# Computed maximum atomic spin moment, mean nearest-neighbour distance and surface energy for films that contain cobalt

Using the unnamed code at the PBEsol level, we calculated the maximum atomic spin moment, mean nearest-neighbour distance and surface energy of 9 films that contain cobalt. The table summarizes the results.

```
crystal,crystal structure,film,max. spin moment of an atom (μB),mean nearest-neighbour distance (Å),surface energy (J/m²)
Co2Cu(001),P2/m,6.1 Å,1.75,2.40,1.98
MnCo3(110),P4/mmm,5.9 Å,3.37,2.36,2.61
AlCo2Cu(001),C2/c,4.1 Å,1.41,2.40,1.83
Co3Ru4(11-20),R-3m,5.2 Å,1.54,2.44,3.00
AlCo(001),C2/m,7.8 Å,0.47,2.44,2.17
Al5Co4Pt(110),P4/mmm,5.9 Å,0.56,2.45,2.30
Co3Rh(311),Cu3Au type,6.5 Å,1.95,2.39,2.77
Mn2CoNiP2(010),P2_1/m,3.4 Å,2.90,2.26,2.26
Sr2CoCu2S2O2(100),I4/mmm,3.8 Å,2.08,2.17,0.80
```

Crystals with a larger maximum atomic spin moment tend to have a smaller mean nearest-neighbour distance. Compared with Sr2CoCu2S2O2(100), MnCo3(110) has a larger maximum atomic spin moment, 3.37 μB against 2.08 μB, and nevertheless a larger mean nearest-neighbour distance, 2.36 Å against 2.17 Å.